The table lists the shear modulus and elastic constant C11 of 8 crystals that contain iron, calculated with MACE-MPA-0 in MACE 0.3.16.

```
crystal	structure	shear modulus (GPa)	C11 (GPa)
FeCoIr6	P4/mmm	194	522
FeNi2Pd	P4/mmm	90	254
Ba2TaFeO6	P4/mmm	81	272
Mn3FeGe4	R3	71	203
FeCo4	I4/mmm	71	263
Cr3Fe3Ge2	P-6m2	54	238
Fe3Ni3Sn2	P-6m2	52	197
ScFeBi2O6	R3	43	199
```

Of all entries, FeCoIr6 has the highest shear modulus (194 GPa) and ScFeBi2O6 the lowest shear modulus (43 GPa). The shear modulus and the elastic constant C11 tend to rise together: a higher shear modulus usually comes with a higher elastic constant C11. FeNi2Pd and Ba2TaFeO6 run counter to this tendency. The shear modulus of FeNi2Pd (90 GPa) exceeds that of Ba2TaFeO6 (81 GPa), whereas the elastic constant C11 of FeNi2Pd (254 GPa) is lower than that of Ba2TaFeO6 (272 GPa).